Each row holds one of 7 point defects in crystals that contain zinc. The columns give the gap between filled and empty levels and maximum atomic spin moment, calculated with TASK in VASP. The crystal structures had been relaxed with r2SCAN before these calculations.

```
crystal	crystal structure	defect	gap between filled and empty levels (eV)	max. spin moment of an atom (μB)
MgZnAl2Ga2O8	Imm2	Mg-on-Ga antisite, cell of 28 atoms	0.00	0.147
ZnSnP2	I-42d	Nb-doped, cell of 32 atoms	0.13	0.742
ZnTe	wurtzite	Bi-doped, cell of 36 atoms	0.00	0.360
ZnMoO4	P2/c	Ag-doped, cell of 24 atoms	0.05	0.472
ZnS	P6_3mc	As-doped, cell of 32 atoms	0.00	0.388
ZnN6	C2	Ag interstitial, cell of 29 atoms	0.92	0.192
ZnAg2SiTe4	I-4	Bi-doped, cell of 40 atoms	0.16	0.121
```

The gap between filled and empty levels varies without a clear pattern when the crystals are compared by maximum atomic spin moment. Among these crystals, the maximum atomic spin moment is largest for Nb-doped ZnSnP2 (0.742 μB). It is smallest for Bi-doped ZnAg2SiTe4 (0.121 μB).